## Effective electron mass and band gap of crystals that contain zinc from calculation

The table lists the effective electron mass and band gap of 19 crystals that contain zinc, calculated with PBE in VASP 6.6.1. Structural relaxation was done separately, with PBEsol, before these calculations. Mean atomic masses are obtained from the chemical formula, not from the calculations.

| crystal | electron mass (mₑ) | mean atomic mass (u) | band gap (eV) |
|---|---|---|---|
| Rb2ZnF4 (I4/mmm) | 0.488 | 45 | 4.452 |
| ZnSn2F6 (Immm) | 0.571 | 46 | 3.000 |
| MgZnS2 (P3m1) | 0.208 | 38 | 2.523 |
| ZnCdMo2O8 (P2) | 1.500 | 41 | 2.277 |
| Mg2Zn2CdS5 (R3m) | 0.205 | 45 | 1.840 |
| Mg2ZnCdO4 (R-3m) | 0.257 | 36 | 1.830 |
| ZnCdSiO4 (Imma) | 0.283 | 39 | 1.705 |
| Zn6SeS5 (P3m1) | 0.167 | 53 | 1.687 |
| Zn8SeS7 (P3m1) | 0.170 | 52 | 1.680 |
| Zn5Se2S3 (R3m) | 0.150 | 58 | 1.596 |
| CaZn3O4 (R3m) | 0.220 | 38 | 1.081 |
| MgZnCdTe3 (P6_3mc) | 0.105 | 97 | 1.049 |
| Mg2ZnCdO4 (P3m1) | 0.240 | 36 | 1.017 |
| MgZn2HgTe4 (I-42m) | 0.089 | 108 | 1.015 |
| Zn3HgTe3S (Pmm2) | 0.064 | 101 | 0.594 |
| MgZnCdO3 (P3m1) | 0.156 | 42 | 0.568 |
| ZnCd3Te2Se2 (Pm) | 0.072 | 102 | 0.489 |
| Zn3PbTe4 (P6_3mc) | 0.161 | 114 | 0.357 |
| ZnCdHgTe3 (Imm2) | 0.032 | 127 | 0.322 |

In this set, ZnCdHgTe3 has the smallest band gap, 0.322 eV, and Rb2ZnF4 the largest, 4.452 eV. Crystals with a larger effective electron mass mostly have a larger band gap as well. The tendency fails for Mg2ZnCdO4 (P3m1) and Zn6SeS5. Although Mg2ZnCdO4 (P3m1) has the larger effective electron mass, 0.240 mₑ against 0.167 mₑ, its band gap of 1.017 eV is smaller than the 1.687 eV of Zn6SeS5.